**Computed substitution energy, change in volume per atom and distance to the site's neighbours for hafnium-doped crystals**

Calculated with PET-OMAD-S in UPET 0.3.1, the substitution energy, change in volume per atom and distance to the site's neighbours of 11 hafnium-doped crystals are collected in the table below.

| crystal | crystal structure | defect | substitution energy (eV) | change in volume (%) | mean distance to neighbours (Å) |
|---|---|---|---|---|---|
| CaPd2Ge2 | I4/mmm | Hf-doped, cell of 25 atoms | 1.3 | -2.65 | 3.225 |
| Y4ScAs5 | I4/m | Hf-doped, cell of 40 atoms | 0.5 | -0.43 | 2.762 |
| Y5Si3 | P6_3/mcm | Hf-doped, cell of 32 atoms | 0.3 | -1.68 | 2.935 |
| Ti2Cu | I4/mmm | Hf-doped, cell of 27 atoms | 0.1 | 1.27 | 2.859 |
| TiCoSi | P-62m | Hf-doped, cell of 27 atoms | 0.1 | 1.35 | 2.834 |
| ZrTiC2 | R-3m | Hf-doped, cell of 28 atoms | -0.2 | 1.59 | 2.257 |
| Ta2NbAl9 | Fmmm | Hf-doped, cell of 36 atoms | -0.2 | 0.97 | 2.838 |
| ScTaMo4 | F-43m | Hf-doped, cell of 24 atoms | -0.3 | 0.03 | 3.111 |
| Ti2TaNbRu4 | P4/mmm | Hf-doped, cell of 32 atoms | -0.8 | 0.45 | 2.716 |
| Si3GeO8 | P2/m | Hf-doped, cell of 48 atoms | -3.7 | 2.27 | 2.004 |
| NaPd3O4 | Pm-3n | Hf-doped, cell of 32 atoms | -6.0 | 1.89 | 2.236 |

At 1.3 eV, the substitution energy of Hf-doped CaPd2Ge2 is the highest in the set. That of Hf-doped NaPd3O4, -6.0 eV, is the lowest. The change in volume per atom and the substitution energy tend to move in opposite directions: crystals with a larger change in volume per atom mostly show a lower substitution energy. An exception is Hf-doped TiCoSi against Hf-doped ScTaMo4: Hf-doped TiCoSi has the larger change in volume per atom of the two (1.35 % against 0.03 %), yet its substitution energy of 0.1 eV is higher than that of Hf-doped ScTaMo4 (-0.3 eV). Defect energies here refer to neutral defects, with atoms exchanged with the pure elements.